This table collects transverse speed of sound, density and volume per atom for 6 crystals of three elements, all obtained from CHGNet 0.3.0+D3(BJ) calculations in the chgnet package.

\begin{tabular}{lrrrr}
\hline
crystal & structure & transverse speed of sound (km/s) & density (g/cm³) & volume per atom (Å³) \\
\hline
Cd4Te3S & P-43m & 0.51 & 5.6 & 32.118 \\
Mg2SeS & R3m & 1.33 & 2.8 & 23.972 \\
Cd4TeS3 & P-43m & 1.22 & 5.1 & 27.489 \\
Hg2SeS & R3m & 1.09 & 7.7 & 27.503 \\
HfWO5 & Cc & 2.44 & 8.4 & 12.489 \\
Zn2SeS & R3m & 1.76 & 4.8 & 21.068 \\
\hline
\end{tabular}

The crystal ranked first in transverse speed of sound is last in volume per atom, and so on through the whole table without exception. The transverse speed of sound is highest for HfWO5, at 2.44 km/s, and lowest for Cd4Te3S, at 0.51 km/s.